**Lead-doped crystals that contain phosphorus: calculated distance to the site's neighbours, substitution energy, change in volume per atom and maximum gap near the Fermi level**

The distance to the site's neighbours, substitution energy, change in volume per atom and maximum gap near the Fermi level in this table belong to 11 lead-doped crystals that contain phosphorus and result from calculations with PBEsol in VASP.

```
crystal     crystal structure                                                                defect  mean distance to neighbours (Å)  substitution energy (eV)  change in volume (%)  max. gap near the Fermi level (eV)
GaIn3P4                  Pmm2   Pb-doped, +1.5% biaxial strain in the (001) plane, cell of 32 atoms                           2.6953                      1.43                 0.901                                 0.3
Ga2In5P7                 Imm2                                            Pb-doped, cell of 28 atoms                           2.6904                      1.48                 1.702                                 0.3
GaIn2P3                  P3m1                                            Pb-doped, cell of 24 atoms                           2.6547                      1.52                 2.116                                 0.3
Ga4In3P7                   Cm                                            Pb-doped, cell of 28 atoms                           2.6697                      1.58                 1.618                                 0.5
Al2InP3                  P3m1  Pb-doped, −2.4% biaxial strain in the (0001) plane, cell of 24 atoms                           2.6213                      1.63                 1.343                                 0.3
BaCuSi2P3              P2_1/m                                            Pb-doped, cell of 28 atoms                           2.6275                      1.79                 3.722                                 0.2
Al2GaAsP2                P3m1                                            Pb-doped, cell of 24 atoms                           2.6667                      2.36                 2.801                                 0.4
Al4Ga2AsP5                 Cm                                            Pb-doped, cell of 36 atoms                           2.6692                      2.45                 2.115                                 0.9
Al2Ga3InP6               Pmm2                                            Pb-doped, cell of 24 atoms                           2.6527                      2.46                 3.296                                 0.6
AlP               zinc blende                                            Pb-doped, cell of 32 atoms                           2.6547                      2.54                 2.270                                 1.1
AlPO4                  C222_1                                            Pb-doped, cell of 24 atoms                           2.2127                      6.46                 6.228                                 4.3
```

The change in volume per atom is largest for Pb-doped AlPO4, at 6.228 %, and smallest for Pb-doped GaIn3P4, at 0.901 %. You can see a tendency for the change in volume per atom to be larger where the substitution energy is higher. Pb-doped AlP does not fit this tendency: its substitution energy is higher than that of Pb-doped BaCuSi2P3 (2.54 eV against 1.79 eV), yet its change in volume per atom is smaller, 2.270 % against 3.722 %. Averaged over the 6 crystals that contain indium, the change in volume per atom comes to 1.829 %. The other crystals give a mean of 3.427 %.

For the defect energies, we use neutral defects and exchange atoms with the pure elements.